**Calculated minimum direct gap and formation energy for crystals that contain sulfur**

The minimum direct gap and formation energy shown here for 17 crystals that contain sulfur were obtained by calculation, with LDA as the method and CP2K 2026.2 as the program.

```
crystal               minimum direct gap (eV)  formation energy (eV/atom)
Zn5PbSe3S3 (Cm)                         1.475                      -0.663
ZnCdSeS (R3m)                           0.979                      -0.687
MgZnCd2S4 (R3m)                         1.374                      -0.906
GaInSeS (P3m1)                          0.421                      -0.578
Zn5Te4S (R3m)                           0.446                      -0.479
Al2SeS (P-6m2)                          2.251                      -0.844
Ga8Se7S (Pm)                            0.798                      -0.590
Mg7SeS6 (Imm2)                          2.616                      -1.395
Zn4HgSe2S3 (R3m)                        0.167                      -0.687
Sb2As2Te3S3 (Cm)                        0.314                      -0.110
Al4TeSeS2 (Pm)                          1.633                      -0.672
Zn3PbS4 (P3m1)                          1.095                      -0.743
Sn3SO6 (Cmcm)                           2.457                      -1.450
ScGaS3 (P3m1)                           1.149                      -1.475
Ge2SeS (Pmc2_1)                         0.770                      -0.258
GaAgTeS (I2_12_12_1)                    0.451                      -0.382
Al4TeSe2S (P3m1)                        1.325                      -0.655
```

The minimum direct gap and the formation energy tend to run against each other. Where the minimum direct gap is larger, the formation energy is mostly lower. One exception is Ge2SeS compared with Zn4HgSe2S3. Although the minimum direct gap of Ge2SeS is larger, at 0.770 eV against 0.167 eV, its formation energy of -0.258 eV/atom is higher than the -0.687 eV/atom of Zn4HgSe2S3. Zn5PbSe3S3 and Zn3PbS4 also fail to follow the pattern. The values 1.475 eV and 1.095 eV give Zn5PbSe3S3 the larger minimum direct gap, but Zn5PbSe3S3 reaches a formation energy of -0.663 eV/atom, which is higher than the -0.743 eV/atom of Zn3PbS4.